Comparison of arsenic vacancies by defect formation energy and density of states near the Fermi level

All values below come from PBE calculations in VASP 6.6.1 and give the defect formation energy and density of states near the Fermi level of 14 arsenic vacancies.

| crystal | crystal structure | defect | defect formation energy (eV) | DOS within 0.4 eV of the Fermi level (states/eV per atom) |
|---|---|---|---|---|
| Nb4AsP3 | C2 | As vacancy, cell of 31 atoms | 3.6 | 0.410 |
| ScBAs2 | Cm | As vacancy (site 3 of 6), cell of 35 atoms | 3.4 | 0.344 |
| Ga2SbAs | R3m | As vacancy, cell of 27 atoms | 2.5 | 0.253 |
| Ga3Sb2As | P3m1 | As vacancy, cell of 23 atoms | 2.4 | 0.169 |
| Fe2As | P4/nmm | As vacancy, cell of 23 atoms | 2.0 | 0.932 |
| TaWAs4 | Cm | As vacancy (next to 3 As, 2 Ta and 3 W), cell of 35 atoms | 1.9 | 0.367 |
| MgCuAs | P4/nmm | As vacancy, cell of 23 atoms | 1.9 | 0.157 |
| Pd3Pb2As | R-3m | As vacancy, cell of 23 atoms | 1.7 | 0.513 |
| Ni2SbAs | P-6m2 | As vacancy, cell of 31 atoms | 1.5 | 0.583 |
| CoNiSi2As2 | R3m | As vacancy (next to 3 Co, 1 Ni and 6 Si), cell of 23 atoms | 1.1 | 0.491 |
| ZrAs | rock salt | As vacancy, cell of 31 atoms | 0.4 | 0.544 |
| GaAs | NiAs type | As vacancy, cell of 35 atoms | 0.0 | 0.438 |
| In2AsN | R3m | As vacancy, cell of 27 atoms | 0.0 | 0.143 |
| AlGaAsN | R3m | As vacancy, cell of 27 atoms | −0.5 | 0.127 |

In this set, defect formation energies do not follow densities of states near the Fermi level in any clear way.

The energies describe neutral defects, with atoms exchanged against the pure elements.